# Maximum atomic spin moment and gap between filled and empty levels of point defects in crystals that contain antimony

For 9 point defects in crystals that contain antimony, the maximum atomic spin moment and gap between filled and empty levels were calculated with PBE using Quantum ESPRESSO, and the results are given below.

| crystal | crystal structure | defect | max. spin moment of an atom (μB) | gap between filled and empty levels (eV) |
|---|---|---|---|---|
| BiSbTe2Se | – | Sb vacancy, sheet, cell of 34 atoms | 0.05 | 0.00 |
| Al4SbAs2P | Pm | As vacancy (site 1 of 2), cell of 31 atoms | 0.05 | 0.00 |
| Al4SbAsP2 | Cm | P vacancy (site 2 of 2), cell of 31 atoms | 0.09 | 0.02 |
| Li3Zn2SbO6 | C2/m | Li vacancy (site 1 of 2), cell of 35 atoms | 0.11 | 0.00 |
| K6BiSbS8 | Cm | 16.7% Sr | 0.16 | 0.11 |
| Na3Sb | P6_3/mmc | Pb-doped, cell of 24 atoms | 0.22 | 0.08 |
| Cs2BiSbO4 | C2 | 6.25% N | 0.33 | 0.46 |
| BaSrSb4O12 | P2/m | Sb vacancy (site 2 of 2), cell of 35 atoms | 0.70 | 0.35 |
| Mn2BiSbO6 | R3 | Cd-doped, cell of 30 atoms | 3.35 | 0.12 |

A larger gap between filled and empty levels is, as a rule, accompanied by a larger maximum atomic spin moment. The tendency does not hold for Cs2BiSbO4 with 6.25% N and Cd-doped Mn2BiSbO6. Although the gap between filled and empty levels of Cs2BiSbO4 with 6.25% N, 0.46 eV, is larger than that of Cd-doped Mn2BiSbO6, 0.12 eV, its maximum atomic spin moment of 0.33 μB is smaller than the 3.35 μB of Cd-doped Mn2BiSbO6. Averaged over the 4 crystals that contain oxygen, the gap between filled and empty levels is 0.23 eV. For the rest it is 0.04 eV.